The table lists the distance to the site's neighbours and change in volume per atom of 9 point defects in crystals that contain selenium, calculated with HSE06 in the unnamed code.

\begin{tabular}{lrrrr}
\hline
crystal & crystal structure & defect & mean distance to neighbours (Å) & change in volume (\%) \\
\hline
BeSe & zinc blende & Bi-doped, cell of 54 atoms & 2.72 & 3.699 \\
CdHg2Se2S & Cmc2\_1 & Te-doped, cell of 36 atoms & 2.78 & 1.815 \\
Ga4CdSb4Se & R3m & Te-doped, cell of 30 atoms & 2.77 & 1.605 \\
InCuSe2 & I-42d & 25\% Fe & 2.48 & 1.247 \\
Ga4SnSb2Se & I-42m & Bi-doped, cell of 40 atoms & 2.71 & 0.509 \\
GaCdSbSe & R3m & 25\% Ag & 2.66 & -1.260 \\
CdSe & wurtzite & 6.25\% Zn & 2.50 & -1.393 \\
PbSe & rock salt & Ru-doped, cell of 54 atoms & 2.63 & -1.771 \\
InAgSe2O8 & C2/m & F-doped, cell of 48 atoms & 1.94 & -2.584 \\
\hline
\end{tabular}

Crystals with a larger change in volume per atom mostly have a larger distance to the site's neighbours as well. InCuSe2 with 25% Fe and GaCdSbSe with 25% Ag run against this tendency: InCuSe2 with 25% Fe has the larger change in volume per atom (1.247 % against -1.260 %), yet its distance to the site's neighbours is smaller, 2.48 Å against 2.66 Å.